Using VASP 6.6.1 with r2SCAN+rVV10, the minimum direct gap and effective hole mass were calculated for 16 crystals that contain tin, and the results are collected in the table below. For the relaxation of the crystal structures, r2SCAN+D3(BJ) was used, a different method from the one behind these values. The column with the mean atomic mass follows from the formula alone and is not a calculated result.

| crystal | minimum direct gap (eV) | mean atomic mass (u) | hole mass (mₑ) |
|---|---|---|---|
| HfSn4Se10 (P-3m1) | 1.2 | 96.2 | 0.31 |
| SrSnBr4 (P4/nmm) | 3.1 | 87.7 | 1.00 |
| Sn3Se5S (P31m) | 1.3 | 87.0 | 1.07 |
| Pt3SnS8 (C2/m) | 1.5 | 80.0 | 1.10 |
| SnSeS (Cm) | 1.1 | 76.6 | 0.45 |
| SnSeS (C2/m) | 1.4 | 76.6 | 0.49 |
| Sn4TeS7 (P3m1) | 1.1 | 68.9 | 0.51 |
| Sn2SeS3 (P3m1) | 1.4 | 68.8 | 0.51 |
| SnO (Pmn2_1) | 2.3 | 67.4 | 0.72 |
| ZrSnSeS3 (P3m1) | 1.6 | 64.2 | 0.34 |
| ZnCdSn2O4 (Imm2) | 1.1 | 59.9 | 0.61 |
| MgSn5O6 (P4mm) | 1.6 | 59.5 | 1.23 |
| MgSn3O4 (I4mm) | 1.9 | 55.6 | 0.92 |
| ZnSnO2 (P4mm) | 2.1 | 54.0 | 1.58 |
| MgSnO2 (P4mm) | 2.4 | 43.8 | 1.60 |
| SnF4 (C2/c) | 3.5 | 38.9 | 1.66 |

- The effective hole mass ranges from 0.31 mₑ for HfSn4Se10 up to 1.66 mₑ for SnF4.
- On the whole, the minimum direct gap tends to be larger where the effective hole mass is larger.
- An exception is ZnCdSn2O4: its effective hole mass is larger than that of ZrSnSeS3 (0.61 mₑ against 0.34 mₑ), yet its minimum direct gap is smaller (1.1 eV against 1.6 eV).
- The mean effective hole mass is 0.53 mₑ for the 6 crystals that contain selenium and 1.09 mₑ for the others.